### Indium-doped crystals, calculated change in volume per atom, distance to the site's neighbours and substitution energy

Below are change in volume per atom, distance to the site's neighbours and substitution energy for 13 indium-doped crystals. These are calculated values, obtained with PBEsol in VASP 6.6.1.

```json
[
  {"crystal": "RhIr3O8", "crystal structure": "Cmmm", "defect": "In-doped, cell of 24 atoms", "change in volume (%)": 2.512, "mean distance to neighbours (Å)": 2.0865, "substitution energy (eV)": -0.99},
  {"crystal": "MgZnO2", "crystal structure": "Cm", "defect": "In-doped, −1.5% biaxial strain in the (10-10) plane, cell of 36 atoms", "change in volume (%)": 1.638, "mean distance to neighbours (Å)": 2.0968, "substitution energy (eV)": 1.14},
  {"crystal": "Ge2SiN4", "crystal structure": "spinel", "defect": "In-doped, cell of 28 atoms", "change in volume (%)": 3.040, "mean distance to neighbours (Å)": 2.1471, "substitution energy (eV)": 2.94},
  {"crystal": "Mg2ZnCoO4", "crystal structure": "Pmm2", "defect": "In-doped, cell of 32 atoms", "change in volume (%)": 3.241, "mean distance to neighbours (Å)": 2.1618, "substitution energy (eV)": -0.61},
  {"crystal": "YSc5N6", "crystal structure": "P2/m", "defect": "In-doped, cell of 24 atoms", "change in volume (%)": 1.146, "mean distance to neighbours (Å)": 2.3119, "substitution energy (eV)": 4.76},
  {"crystal": "CoNiSi4", "crystal structure": "P4/mmm", "defect": "In-doped, −1% biaxial strain in the (001) plane, cell of 24 atoms", "change in volume (%)": 2.527, "mean distance to neighbours (Å)": 2.4330, "substitution energy (eV)": 1.93},
  {"crystal": "Al4B3As6N", "crystal structure": "Cm", "defect": "In-doped, cell of 42 atoms", "change in volume (%)": 3.569, "mean distance to neighbours (Å)": 2.5789, "substitution energy (eV)": -0.69},
  {"crystal": "Si3GeSnC3", "crystal structure": "P3m1", "defect": "In-doped, cell of 32 atoms", "change in volume (%)": 0.343, "mean distance to neighbours (Å)": 2.7332, "substitution energy (eV)": 0.12},
  {"crystal": "GaAlSb2", "crystal structure": "Pm", "defect": "In-doped, cell of 24 atoms", "change in volume (%)": 1.674, "mean distance to neighbours (Å)": 2.7769, "substitution energy (eV)": 0.17},
  {"crystal": "Zr3TiSi4", "crystal structure": "Pm", "defect": "In-doped, cell of 32 atoms", "change in volume (%)": 1.923, "mean distance to neighbours (Å)": 2.7842, "substitution energy (eV)": 1.98},
  {"crystal": "NaPd3", "crystal structure": "I4/mmm", "defect": "In-doped, cell of 32 atoms", "change in volume (%)": 1.340, "mean distance to neighbours (Å)": 2.8268, "substitution energy (eV)": -1.65},
  {"crystal": "Nb6SnPb", "crystal structure": "Pm-3", "defect": "In-doped, cell of 32 atoms", "change in volume (%)": 0.030, "mean distance to neighbours (Å)": 2.9506, "substitution energy (eV)": 0.92},
  {"crystal": "KCdSb", "crystal structure": "P4/nmm", "defect": "In-doped, cell of 24 atoms", "change in volume (%)": 1.532, "mean distance to neighbours (Å)": 2.9595, "substitution energy (eV)": 0.17}
]
```

The change in volume per atom does not follow the substitution energy in any clear way in these data. In-doped YSc5N6 has the highest substitution energy in the table, at 4.76 eV. In-doped NaPd3 has the lowest, at -1.65 eV.

Each defect is neutral. Its energy assumes that atoms are exchanged with the pure elements.